The following table gives calculated values of minimum direct gap, formation energy and density for 10 crystals that contain lanthanum. All values were obtained with PBE+D3(BJ) in SIESTA.

| crystal | structure | minimum direct gap (eV) | formation energy (eV/atom) | density (g/cm³) |
|---|---|---|---|---|
| KLaF4 | P-6m2 | 4.436 | -3.841 | 5.08 |
| LaAgF4 | P-6m2 | 2.699 | -3.210 | 6.79 |
| LiLaF4 | P-6m2 | 5.088 | -3.777 | 5.01 |
| La4MgHgSe8 | I-4 | 0.827 | -1.691 | 6.53 |
| LaLuO3 | P3m1 | 4.388 | -3.555 | 8.22 |
| LaAlO3 | R-3c | 3.902 | -3.482 | 6.48 |
| RbLaCl4 | R-3m | 4.062 | -2.552 | 3.26 |
| CaLa4HgSe8 | I-4 | 0.731 | -1.852 | 6.51 |
| Ba2LaSbO6 | C2/m | 3.342 | -2.694 | 6.35 |
| SrLa4HgSe8 | I-4 | 0.685 | -1.866 | 6.58 |

In general, the formation energy decreases as the minimum direct gap increases, although the correspondence is not strict. One departure concerns La4MgHgSe8 and SrLa4HgSe8. With a minimum direct gap of 0.827 eV, La4MgHgSe8 exceeds SrLa4HgSe8 (0.685 eV), while its formation energy, at -1.691 eV/atom, is higher than that of SrLa4HgSe8, at -1.866 eV/atom. The comparison of RbLaCl4 with LaAgF4 likewise departs from the trend. Here RbLaCl4 exhibits the larger minimum direct gap (4.062 eV versus 2.699 eV), yet its formation energy of -2.552 eV/atom is higher than the -3.210 eV/atom found for LaAgF4. The mean formation energy is -1.803 eV/atom among the 3 crystals that contain selenium and -3.302 eV/atom among those that do not.